# Calculated values of formation energy, Debye temperature and volume per atom for crystals that contain palladium

We calculate the formation energy, Debye temperature and volume per atom of 10 crystals that contain palladium with MACE-MPA-0 in MACE 0.3.16, and the table below gives the results.

| crystal | formation energy (eV/atom) | elastic Debye temperature (K) | volume per atom (Å³) |
|---|---|---|---|
| CuPd2Sn (Pmm2) | -0.35 | 239.4 | 15.9 |
| Ni2PdPtSiGe3 (Pm) | -0.42 | 323.2 | 14.8 |
| Sc4PdPt3Sb4 (P-43m) | -1.14 | 276.9 | 21.6 |
| Co3Pd (Cmmm) | 0.10 | 466.4 | 12.2 |
| LuZnAlPd (F-43m) | -0.63 | 162.7 | 17.6 |
| CoPd3Si4 (Pm) | -0.54 | 412.9 | 13.9 |
| CoNiPdSi6 (Imm2) | -0.34 | 349.4 | 14.1 |
| Ti2NiPdSi2 (Pmc2_1) | -0.83 | 491.1 | 14.1 |
| Ag3Pd (Cu3Au type) | -0.06 | 242.3 | 17.2 |
| Co2PdIrSi8 (P4/mmm) | -0.42 | 341.5 | 14.3 |

The Debye temperature is highest for Ti2NiPdSi2, at 491.1 K, and lowest for LuZnAlPd, at 162.7 K. We see Debye temperature and volume per atom move in opposite directions in most rows: a crystal with a higher Debye temperature usually has a smaller volume per atom. Sc4PdPt3Sb4 and CuPd2Sn go against this tendency: Sc4PdPt3Sb4 has the higher Debye temperature (276.9 K against 239.4 K), yet its volume per atom is larger, 21.6 Å³ against 15.9 Å³. The 5 crystals that contain silicon have a mean Debye temperature of 383.6 K, the others one of 277.5 K.